**Values of shear modulus, volume per atom and Debye temperature for crystals of three elements**

Calculations with PET-OMat-S, performed in UPET, provide the shear modulus, volume per atom and Debye temperature of the 8 crystals of three elements shown below.

| crystal | structure | shear modulus (GPa) | volume per atom (Å³) | elastic Debye temperature (K) |
|---|---|---|---|---|
| Hf3TaC4 | R-3m | 183.24 | 12.16 | 536 |
| Co2NiRu | P-6m2 | 100.92 | 11.75 | 468 |
| TaNb4C5 | Amm2 | 84.98 | 11.72 | 461 |
| Al3InNi4 | Im-3m | 60.86 | 12.98 | 422 |
| Ti3Si3N8 | P-6 | 58.35 | 12.33 | 612 |
| NbInPt | half-Heusler | 57.66 | 20.69 | 281 |
| Zr2NiAg | P4/mmm | 22.15 | 18.21 | 214 |
| AgPSe | Pnma | 12.90 | 23.41 | 186 |

The highest Debye temperature belongs to Ti3Si3N8 (612 K), the lowest to AgPSe (186 K). There is a general tendency for the shear modulus to be higher when the Debye temperature is higher. Compared with Co2NiRu, Ti3Si3N8 has a higher Debye temperature (612 K versus 468 K) but a lower shear modulus (58.35 GPa versus 100.92 GPa), contrary to the general pattern.